### Results: elastic constant C11, elastic constant C33 and Poisson's ratio of crystals of space group R3m

In the table, 11 crystals of space group R3m are listed together with their elastic constant C11, elastic constant C33 and Poisson's ratio, obtained from PET-OMAD-S calculations performed in UPET.

```
crystal	C11 (GPa)	C33 (GPa)	Poisson's ratio
Ga4InN5	295.55	347.20	0.28
HfSiC2	285.06	334.70	0.35
ScInN2	216.32	223.71	0.35
Si9Ge	159.10	167.26	0.26
Si7GeSn2	123.10	137.72	0.29
AlGaSbAs	97.30	109.76	0.27
Al2In2Sb3P	79.71	98.28	0.31
Ga6InSb7	82.89	91.30	0.28
ZnInSbTe	75.99	84.11	0.28
MgSe	61.54	67.85	0.39
HgBiAs	41.77	31.31	0.33
```

The elastic constants C33 roughly follow the elastic constants C11, with the higher elastic constants C33 found mostly among the crystals of higher elastic constant C11. Compare Ga6InSb7 and Al2In2Sb3P: the elastic constant C11 is higher for Ga6InSb7 (82.89 GPa against 79.71 GPa), whereas the elastic constant C33 of Ga6InSb7 is lower (91.30 GPa against 98.28 GPa). This does not follow the tendency.